This table covers 8 crystals that contain sulfur. Its columns give the densities of states near the Fermi level, computed with PBE using CP2K 2026.2. Before these calculations, the crystal structures had been relaxed. The method for that was r2SCAN+D3(BJ). The mean atomic mass is given by the composition. The calculations do not produce it.

| crystal | structure | DOS within 0.2 eV of the Fermi level (states/eV per atom) | mean atomic mass (u) |
|---|---|---|---|
| Sn2CS2 | I4/mmm | 0.269 | 62.7 |
| NbSn2SeS5 | P3m1 | 0.288 | 63.3 |
| ZrTaS4 | P2/m | 0.362 | 66.7 |
| NbPtS4 | P2/m | 0.586 | 69.4 |
| TaSnS4 | P2/m | 0.407 | 71.3 |
| TaPtS4 | P2/m | 0.558 | 84.0 |
| TaWSe2S2 | P3m1 | 0.420 | 97.8 |
| ReSeS | P-3m1 | 0.743 | 99.1 |

ReSeS has the highest density of states near the Fermi level here, 0.743 states/eV per atom. Sn2CS2 has the lowest, 0.269 states/eV per atom. Now compare the density of states near the Fermi level with the mean atomic mass. Crystals whose density of states near the Fermi level is higher mostly have a higher mean atomic mass too. This is a tendency, not a strict rule. Not every pair follows this. For NbPtS4, the density of states near the Fermi level is 0.586 states/eV per atom, above the 0.420 states/eV per atom of TaWSe2S2. But the mean atomic mass of NbPtS4 is 69.4 u, which is lower than the 97.8 u of TaWSe2S2.